# Formation energy, Young's modulus and longitudinal speed of sound of crystals that contain antimony

Here we look at 9 crystals that contain antimony. The table shows their formation energy, Young's modulus and longitudinal speed of sound. We calculated these values with WC, using SIESTA 5.4.2. A calculation does not prove that a crystal can be made. Some of these crystals exist only on paper.

```json
[
  {"crystal": "Ca6Sb2AsN", "structure": "Fm-3m", "formation energy (eV/atom)": -1.1882, "Young's modulus (GPa)": 83.7, "longitudinal speed of sound (km/s)": 5.14},
  {"crystal": "CdSnSb2", "structure": "I-42d", "formation energy (eV/atom)": 0.0367, "Young's modulus (GPa)": 46.3, "longitudinal speed of sound (km/s)": 3.42},
  {"crystal": "CaLiSb", "structure": "P4/nmm", "formation energy (eV/atom)": -0.9913, "Young's modulus (GPa)": 69.3, "longitudinal speed of sound (km/s)": 4.51},
  {"crystal": "In6SbAs2P3", "structure": "P31m", "formation energy (eV/atom)": -0.1475, "Young's modulus (GPa)": 68.8, "longitudinal speed of sound (km/s)": 4.24},
  {"crystal": "VFeSb", "structure": "half-Heusler", "formation energy (eV/atom)": -0.1679, "Young's modulus (GPa)": 135.8, "longitudinal speed of sound (km/s)": 5.46},
  {"crystal": "ZnCdSn2Sb4", "structure": "I-4", "formation energy (eV/atom)": 0.0510, "Young's modulus (GPa)": 50.9, "longitudinal speed of sound (km/s)": 3.53},
  {"crystal": "NbFeSb", "structure": "half-Heusler", "formation energy (eV/atom)": -0.3221, "Young's modulus (GPa)": 217.3, "longitudinal speed of sound (km/s)": 5.82},
  {"crystal": "ZnAlSbSe", "structure": "R3m", "formation energy (eV/atom)": -0.3347, "Young's modulus (GPa)": 66.7, "longitudinal speed of sound (km/s)": 4.40},
  {"crystal": "ZnSnSb2", "structure": "I-42d", "formation energy (eV/atom)": 0.0609, "Young's modulus (GPa)": 59.0, "longitudinal speed of sound (km/s)": 3.75}
]
```

There is a tendency in the table. Crystals with a higher formation energy generally show a lower longitudinal speed of sound. It holds for most crystals, but not necessarily for all. Not every crystal follows this trend. Compare VFeSb with CaLiSb. VFeSb has the higher formation energy of the two, -0.1679 eV/atom against -0.9913 eV/atom. Yet its longitudinal speed of sound is higher, 5.46 km/s against 4.51 km/s. Take the 3 crystals that contain tin. Their formation energy averages 0.0495 eV/atom. The other crystals average -0.5253 eV/atom.